**Calculated maximum atomic spin moments for crystals of space group P4/nmm**

Calculated maximum atomic spin moments are given for 7 crystals of space group P4/nmm. The calculations were done with PBEsol in GPAW. Relaxation of the structures was done beforehand, with PBE. No calculation gives the mean atomic mass. It is read from the formula.

| crystal | max. spin moment of an atom (μB) | mean atomic mass (u) |
|---|---|---|
| MnFeAs | 3.13 | 62 |
| MnCuP | 2.69 | 50 |
| FeNi | 2.51 | 57 |
| YFeAsS | 1.78 | 63 |
| SrTiBePb2 | 0.87 | 112 |
| CaTiBePb2 | 0.79 | 102 |
| TiBeCdPb2 | 0.10 | 117 |

The maximum atomic spin moment ranges from 0.10 μB for TiBeCdPb2 to 3.13 μB for MnFeAs. On the whole, the mean atomic mass is lower in crystals whose maximum atomic spin moment is larger. The trend is not without exceptions. One exception is MnFeAs compared with MnCuP: MnFeAs has the larger maximum atomic spin moment of the two (3.13 μB against 2.69 μB), yet its mean atomic mass is higher (62 u against 50 u). A mean maximum atomic spin moment of 0.59 μB is obtained for the 3 crystals that contain lead. The remaining crystals give 2.53 μB.